Calculated formation energy, density and mean nearest-neighbour distance for crystals that contain nitrogen

For 13 crystals that contain nitrogen, formation energy, density and mean nearest-neighbour distance were calculated with SevenNet-l3i5 using SevenNet. The results are tabulated below.

| crystal | formation energy (eV/atom) | density (g/cm³) | mean nearest-neighbour distance (Å) |
|---|---|---|---|
| AlMoN2 (P3m1) | −0.64 | 5.4 | 1.93 |
| Ga3AlN4 (P3m1) | −0.74 | 5.3 | 1.94 |
| Cr2MoN3 (P-62c) | −0.46 | 7.5 | 2.08 |
| ZrTi2N3 (Immm) | −1.70 | 6.0 | 2.14 |
| ZrVN2Cl (I-4m2) | −0.84 | 4.5 | 2.05 |
| GaInN2 (Pmc2_1) | −0.20 | 6.4 | 2.02 |
| Sn2SN2 (Immm) | 0.12 | 5.6 | 2.28 |
| GeSn5N8 (Pm) | 0.23 | 5.6 | 2.00 |
| GaIn3N4 (Cm) | −0.07 | 6.5 | 2.06 |
| HfTi2N3 (P2_1/m) | −1.76 | 8.5 | 2.14 |
| AlGa5N6 (P3m1) | −0.66 | 5.5 | 1.95 |
| Zr4C3N (R-3m) | −1.12 | 6.6 | 2.33 |
| AlGa2N3 (Cc) | −0.82 | 5.1 | 1.92 |

Where the density is higher, the mean nearest-neighbour distance is mostly larger as well. Against this tendency, GaIn3N4 has a higher density than Sn2SN2 (6.5 g/cm³ against 5.6 g/cm³) and still a smaller mean nearest-neighbour distance (2.06 Å against 2.28 Å). Of the crystals listed, HfTi2N3 has the highest density (8.5 g/cm³) and ZrVN2Cl the lowest density (4.5 g/cm³).